Listed here are the lattice parameter a and formation energy of 6 crystals of space group Pmmn, as obtained from SevenNet-0+D3(BJ) calculations run in SevenNet.

```
crystal  a (Å)  formation energy (eV/atom)
ZrHfSe4  4.593                      -1.204
ZrHfS4   4.375                      -1.548
Nb2O5    3.860                      -2.535
NaTa3O8  3.814                      -2.775
ZrHfO4   3.596                      -3.508
GaSBr    3.513                      -0.836
```

No crystal in the table exceeds the lattice parameter a of ZrHfSe4, which is 4.593 Å, and none falls below that of GaSBr, which is 3.513 Å. Knowing the lattice parameter a of a crystal in this table tells little about its formation energy. Along ZrHfO4 3.596 Å, ZrHfS4 4.375 Å, ZrHfSe4 4.593 Å, where only one element moves down its group, the lattice parameter a rises step by step.